# Table of effective electron mass and effective hole mass for crystals that contain magnesium

This table gives the effective electron mass and effective hole mass of 10 crystals that contain magnesium as calculated with PBEsol in VASP 6.6.1.

| crystal | structure | electron mass (mₑ) | hole mass (mₑ) |
|---|---|---|---|
| MgTe | NiAs type | 0.283 | 0.3 |
| MgZn4O5 | P6_3mc | 0.186 | 0.8 |
| Mg3SbAs | P2/m | 0.235 | 0.1 |
| Mg6As2PBr3 | R32 | 0.201 | 0.5 |
| Mg3ScGaO6 | R3m | 0.469 | 1.2 |
| SrCaMg2O8 | P-1 | 1.716 | 1.4 |
| Mg2Pt3O8 | P6_3mc | 1.357 | 4.2 |
| Mg2TeS | P4/mmm | 0.260 | 0.4 |
| SrMgC4 | Cmmm | 0.491 | 1.3 |
| MgZn3Cd2O6 | Cm | 0.115 | 0.3 |

- Of all crystals in the table, SrCaMg2O8 has the largest effective electron mass, at 1.716 mₑ, and MgZn3Cd2O6 the smallest, at 0.115 mₑ.
- As a rule, where the effective electron mass is larger, the effective hole mass is larger too.
- Compare MgTe with MgZn4O5: although MgTe has the larger effective electron mass, 0.283 mₑ as opposed to 0.186 mₑ, its effective hole mass (0.3 mₑ) is smaller than that of MgZn4O5 (0.8 mₑ).
- Averaged over the 5 crystals that contain oxygen, the effective electron mass is 0.769 mₑ, and over the remaining ones it is 0.294 mₑ.